# Calculated band gaps for crystals of space group Amm2 that contain oxygen

The band gaps given here for 15 crystals of space group Amm2 that contain oxygen are results of SCAN calculations carried out with VASP 6.6.1. The calculations were based on structures previously relaxed with PBE. The mean atomic mass column follows directly from the formula, not from the calculations.

| crystal | band gap (eV) | mean atomic mass (u) |
|---|---|---|
| MgCd2PbO4 | 1.186 | 65.04 |
| MgCd2SnO4 | 1.051 | 53.98 |
| WGeO5 | 0.000 | 48.07 |
| NaLaTi2O6 | 2.522 | 35.36 |
| KScSn2O6 | 1.486 | 41.75 |
| NbV3O10 | 1.881 | 28.98 |
| Zr3TiO8 | 3.070 | 37.46 |
| SrCaZr2O6 | 4.043 | 40.61 |
| Ba2ScTaO6 | 1.871 | 59.66 |
| Ta2NbVO10 | 2.153 | 47.55 |
| HfSnPb2O6 | 2.675 | 80.76 |
| HfTiPb2O6 | 2.636 | 73.68 |
| Ta3NbO10 | 3.047 | 56.84 |
| MgCd2GeO4 | 0.511 | 48.22 |
| NaLaHf2O6 | 4.230 | 61.49 |

The band gap and the mean atomic mass do not appear to be related in any clear way here.